**Crystals of space group P4mm that contain silicon: volume per atom, elastic constant C33, elastic constant C13 and minimum optical phonon frequency**

For 8 crystals of space group P4mm that contain silicon we calculated the volume per atom, elastic constant C33, elastic constant C13 and minimum optical phonon frequency with PET-OMat-S in UPET 0.3.1, and the results are gathered in the table below.

```json
[
  {"crystal": "Na2Al2SiPb", "volume per atom (Å³)": 23.968, "C33 (GPa)": 44.1, "C13 (GPa)": 19, "min. optical phonon at Γ (cm⁻¹)": 64.37},
  {"crystal": "BaIn2Si2", "volume per atom (Å³)": 32.613, "C33 (GPa)": 49.1, "C13 (GPa)": 23, "min. optical phonon at Γ (cm⁻¹)": 51.40},
  {"crystal": "SrIn2Si2", "volume per atom (Å³)": 30.511, "C33 (GPa)": 52.0, "C13 (GPa)": 23, "min. optical phonon at Γ (cm⁻¹)": 59.80},
  {"crystal": "CaIn2Si2", "volume per atom (Å³)": 28.468, "C33 (GPa)": 68.1, "C13 (GPa)": 27, "min. optical phonon at Γ (cm⁻¹)": 76.11},
  {"crystal": "CdCoIrSi", "volume per atom (Å³)": 14.045, "C33 (GPa)": 223.7, "C13 (GPa)": 108, "min. optical phonon at Γ (cm⁻¹)": 83.51},
  {"crystal": "CoNi2WSi8", "volume per atom (Å³)": 13.754, "C33 (GPa)": 232.6, "C13 (GPa)": 136, "min. optical phonon at Γ (cm⁻¹)": 94.44},
  {"crystal": "IrRuSiGe", "volume per atom (Å³)": 13.836, "C33 (GPa)": 341.2, "C13 (GPa)": 135, "min. optical phonon at Γ (cm⁻¹)": 49.50},
  {"crystal": "NiIrSi2", "volume per atom (Å³)": 12.917, "C33 (GPa)": 377.1, "C13 (GPa)": 156, "min. optical phonon at Γ (cm⁻¹)": 130.64}
]
```

As a rule of thumb for this table, a higher elastic constant C13 goes along with a higher elastic constant C33, though not in every case. CoNi2WSi8 and IrRuSiGe break the pattern: CoNi2WSi8 has the higher elastic constant C13 of the two (136 GPa versus 135 GPa), and still its elastic constant C33 (232.6 GPa) is lower than that of IrRuSiGe (341.2 GPa). The elastic constant C13 ranges from 19 GPa for Na2Al2SiPb up to 156 GPa for NiIrSi2.